## Computed minimum direct gap, minimum optical phonon frequency, mean nearest-neighbour distance and maximum zone-centre phonon frequency without LO shift across crystals that contain iodine

Calculations with PBE, carried out in VASP 6.6.1, give the minimum direct gap, minimum optical phonon frequency, mean nearest-neighbour distance and maximum zone-centre phonon frequency without LO shift of the 17 crystals that contain iodine listed below.

| crystal | minimum direct gap (eV) | min. optical phonon at Γ (cm⁻¹) | mean nearest-neighbour distance (Å) | max. phonon at Γ, no LO shift (cm⁻¹) |
|---|---|---|---|---|
| LiAu2SbI6 (P4/m) | 0.23 | −82 | 2.971 | 328.70 |
| CsSnI2Cl (Pmmm) | 1.81 | −79 | 3.235 | 110.69 |
| Na2LiSbI6 (P4/m) | 0.23 | −70 | 3.088 | 157.50 |
| RbCaIBr2 (Pmma) | 3.54 | −29 | 3.082 | 193.85 |
| BaI2 (Pnma) | 3.53 | 17 | 3.543 | 98.25 |
| Lu3C2I (P-3m1) | 0.40 | 25 | 2.549 | 520.65 |
| CsInI2 (P-3m1) | 2.56 | 25 | 3.663 | 71.72 |
| Cu2IBr (Pmc2_1) | 0.80 | 26 | 2.532 | 150.17 |
| Ca3PI3 (Pm-3m) | 1.34 | 27 | 3.102 | 186.00 |
| Cs2IBr (P4/mmm) | 3.73 | 31 | 3.896 | 73.11 |
| CaLi2I4 (P-42m) | 4.12 | 33 | 2.835 | 288.58 |
| RbNaHI (P4mm) | 3.61 | 34 | 2.685 | 748.80 |
| SrHgPI (Pmm2) | 0.99 | 37 | 2.861 | 314.42 |
| NaAlAsI (Fmmm) | 1.35 | 38 | 2.771 | 376.79 |
| Sc3C2I (P-3m1) | 0.64 | 65 | 2.439 | 563.80 |
| RbIO3 (R3m) | 2.84 | 67 | 2.092 | 716.98 |
| LiIO3 (P6_3) | 3.75 | 82 | 1.886 | 767.71 |

On the whole, a larger mean nearest-neighbour distance goes with a lower maximum zone-centre phonon frequency without LO shift in this table. Compared with Cu2IBr, LiAu2SbI6 has the larger mean nearest-neighbour distance (2.971 Å against 2.532 Å). Even so, its maximum zone-centre phonon frequency without LO shift is higher: 328.70 cm⁻¹ against 150.17 cm⁻¹. For Lu3C2I, the mean nearest-neighbour distance is 2.549 Å and the maximum zone-centre phonon frequency without LO shift is 520.65 cm⁻¹. For Cu2IBr, the mean nearest-neighbour distance is nearly the same at 2.532 Å, while the maximum zone-centre phonon frequency without LO shift is clearly different at 150.17 cm⁻¹. Of all the entries, Cs2IBr reaches the largest mean nearest-neighbour distance and LiIO3 the smallest mean nearest-neighbour distance, at 3.896 Å and 1.886 Å respectively. Imaginary phonon frequencies appear in the table with a negative sign. Their presence indicates that the structure, as given, is not a stable form.